Summary: band gap and electron affinity of films with (110) faces

Using VASP 6.6.1 with HSE06, I calculated the band gap and electron affinity of 12 films with (110) faces, and these are the values. I used structures that had been relaxed beforehand with PBEsol.

```
crystal          crystal structure                    film  band gap (eV)  electron affinity (eV)
AlAs(110)              zinc blende                   6.0 Å          0.852                     4.9
SnSeS(110)                  I4_1md                   7.9 Å          1.521                     4.8
HgSe(110)              zinc blende                   6.6 Å          1.448                     4.3
Al3Sb2P(110)                     –  13 Å, P at the surface          1.229                     4.1
Sb4Te3Se3(110)                 P-1                   7.0 Å          1.210                     4.1
BeTe(110)              zinc blende                   6.0 Å          1.837                     4.1
Ti2Rh2SbAs(110)                  –  8 Å, Sb at the surface          0.433                     4.0
CaMgTe2(110)                     –  9 Å, Mg at the surface          1.622                     4.0
Na2Mg2SbAs(110)               Pmma                   9.0 Å          1.531                     2.9
SiC(110)               zinc blende         9.2 Å, H-capped          2.979                     2.8
RbBr(110)                CsCl type                   8.6 Å          4.647                     1.3
CsF(110)                 rock salt                   4.3 Å          5.783                     0.9
```

Most crystals with a larger band gap have a smaller electron affinity. One exception is SnSeS(110): its band gap is larger than that of Ti2Rh2SbAs(110) (1.521 eV against 0.433 eV), yet its electron affinity is larger (4.8 eV against 4.0 eV).

For SnSeS(110) the band gap is 1.521 eV and the electron affinity 4.8 eV. For Na2Mg2SbAs(110) the band gap is similar at 1.531 eV, but the electron affinity is clearly different at 2.9 eV. CsF(110) has the largest band gap in the table (5.783 eV), and Ti2Rh2SbAs(110) has the smallest band gap (0.433 eV).